**Crystals of three elements: calculated formation energy, volume per atom, density and density of states near the Fermi level**

Consider the 12 crystals of three elements in the table below, whose formation energy, volume per atom, density and density of states near the Fermi level have been obtained from PBE calculations run in VASP.

```
crystal   structure  formation energy (eV/atom)  volume per atom (Å³)  density (g/cm³)  DOS within 0.2 eV of the Fermi level (states/eV per atom)
BeNiO2         P3m1                       -1.59                 8.746            4.732                                                      0.209
ZrTi2C3       P-3m1                       -0.85                11.158            5.531                                                      0.153
Zr3HfC4        C2/m                       -0.95                12.932            8.028                                                      0.147
Co2NiW3       P-3m1                        0.08                13.364           15.078                                                      0.964
Ni2IrSi6     I4/mmm                       -0.42                14.103            6.255                                                      0.179
ZrVW           Imma                       -0.09                17.624           10.239                                                      1.197
LaAl3Ni        I4mm                       -0.56                19.433            4.760                                                      0.553
BaCr2As2     I4/mmm                       -0.52                22.003            5.904                                                      0.726
LiBiS3         R-3c                       -0.14                23.157            4.476                                                      0.983
In3CuSn          Cm                        0.08                24.203            7.228                                                      0.418
GaAuBi2        P3m1                        0.13                33.131            8.579                                                      0.496
CrMoTe6       Fm-3m                        0.41                37.334            5.079                                                      1.317
```

As a rule, though not without exceptions, a larger volume per atom goes together with a higher formation energy in this table. One exception is BaCr2As2 compared with Co2NiW3. Its volume per atom of 22.003 Å³ exceeds the 13.364 Å³ of Co2NiW3, while its formation energy of -0.52 eV/atom is lower than the 0.08 eV/atom of Co2NiW3. A second exception appears when LaAl3Ni is compared with Ni2IrSi6. LaAl3Ni has the larger volume per atom (19.433 Å³ against 14.103 Å³), yet its formation energy of -0.56 eV/atom is lower than the -0.42 eV/atom found for Ni2IrSi6. The volume per atom ranges from 8.746 Å³ for BeNiO2 up to 37.334 Å³ for CrMoTe6.